### Density of states near the Fermi level and defect formation energy in silicon vacancies

The table lists the density of states near the Fermi level and defect formation energy of 17 silicon vacancies. All values were calculated with PBE in SIESTA 5.4.2.

```
crystal      crystal structure                                                                                defect  DOS within 0.4 eV of the Fermi level (states/eV per atom)  defect formation energy (eV)
Si2GeC                  P6_3mc                                            Si vacancy (4-fold site), cell of 31 atoms                                                       0.18                        −0.606
Li15Si4                  I-43d                                                          Si vacancy, cell of 37 atoms                                                       0.19                         0.003
Si7Ge2C5                    Cm                                            Si vacancy (site 7 of 7), cell of 27 atoms                                                       0.15                         0.338
Si13C3                      Pm                                           Si vacancy (site 4 of 13), cell of 31 atoms                                                       0.17                         0.904
NaAlSi                    Cmme                   Si vacancy, −1% biaxial strain in the (110) plane, cell of 23 atoms                                                       0.20                         1.150
Si6SnC                     R3m                                  Si vacancy (next to 3 Si and 1 Sn), cell of 31 atoms                                                       0.24                         1.155
NiPdSi2                 Pmn2_1                                            Si vacancy (site 2 of 2), cell of 31 atoms                                                       0.29                         1.341
CoNi3Si8                 Pm-3m                                                          Si vacancy, cell of 23 atoms                                                       0.28                         1.528
Ni2RuMo3Si3               P3m1                                  Si vacancy (next to 1 Ni and 3 Ru), cell of 35 atoms                                                       0.55                         1.739
Si7C                     P-43m                                            Si vacancy (next to 1 C), cell of 31 atoms                                                       0.22                         2.104
HfTiSi4                   F222                            Si vacancy (next to 3 Hf, 9 Si and 2 Ti), cell of 35 atoms                                                       0.42                         2.376
Si10SnC                     Cm                                           Si vacancy (site 8 of 10), cell of 23 atoms                                                       0.17                         2.530
Pd6Si2Ge                   P-6                                            Si vacancy (site 2 of 2), cell of 26 atoms                                                       0.35                         2.550
TaPt4MoSi6                  Pm                                            Si vacancy (site 1 of 6), cell of 23 atoms                                                       0.37                         2.577
ZrTi3Si3Ge                  Pm                                            Si vacancy (site 2 of 3), cell of 31 atoms                                                       0.56                         2.696
NiIrSi2                 Pmn2_1                                            Si vacancy (site 2 of 2), cell of 31 atoms                                                       0.32                         3.021
TaSiC2                    P3m1  Si vacancy (site 1 of 2), +1.5% biaxial strain in the (0001) plane, cell of 31 atoms                                                       0.36                         5.561
```

There is a trend between the defect formation energy and the density of states near the Fermi level. Crystals with a higher defect formation energy mostly show a higher density of states near the Fermi level. The Si vacancy in Si10SnC and the Si vacancy in Si6SnC go against this trend. The Si vacancy in Si10SnC has the higher defect formation energy of the two, 2.530 eV against 1.155 eV. Yet its density of states near the Fermi level is lower: 0.17 states/eV per atom against 0.24 states/eV per atom. The 7 crystals that contain carbon have a mean density of states near the Fermi level of 0.21 states/eV per atom. The others have a mean of 0.35 states/eV per atom.